## Values of ionisation energy, surface energy and minimum direct gap for films with (010) faces

This table lists the ionisation energy, surface energy and minimum direct gap of 13 films with (010) faces, calculated with PBE in SIESTA.

```
crystal            crystal structure    film  ionisation energy (eV)  surface energy (J/m²)  minimum direct gap (eV)
YNbO4(010)                      C2/c  11.1 Å                     6.9                   1.08                    3.429
ZrTiO4(010)                     P2/c  11.0 Å                     5.6                   1.48                    2.730
InAlN2(010)                   Pna2_1  10.0 Å                     5.5                   1.74                    1.267
ZrHfO4(010)                   P2_1/m   5.4 Å                     5.4                   1.65                    2.965
GaInN2(010)                       Cm   5.1 Å                     5.2                   1.42                    0.597
Pt3Te4Se2(010)                    Cm   4.0 Å                     5.0                   0.47                    0.791
Ga4SbAs2P(010)                    Cm   6.2 Å                     4.9                   0.58                    0.581
Bi2Sb2Te3Se3(010)                 Cm   6.3 Å                     4.8                   0.40                    0.233
Sb2Te2Se(010)                     Pm  14.7 Å                     4.8                   0.39                    0.439
Pb3TeSeS(010)                   Imm2  12.6 Å                     4.6                   0.15                    1.188
AlGaIn3Sb3N2(010)                 Cm   6.0 Å                     4.5                   0.37                    0.259
Na4VSbAs4(010)                  I222   7.0 Å                     3.6                   0.39                    0.441
BaSnO2(010)                   P2_1/c  10.9 Å                     3.1                   0.27                    2.219
```

Among these, YNbO4(010) has the highest ionisation energy (6.9 eV) and BaSnO2(010) has the lowest ionisation energy (3.1 eV). Crystals with a higher ionisation energy tend to have a higher surface energy as well. YNbO4(010) doesn't follow this tendency: its ionisation energy is higher than that of ZrHfO4(010) (6.9 eV against 5.4 eV), yet its surface energy is lower (1.08 J/m² against 1.65 J/m²).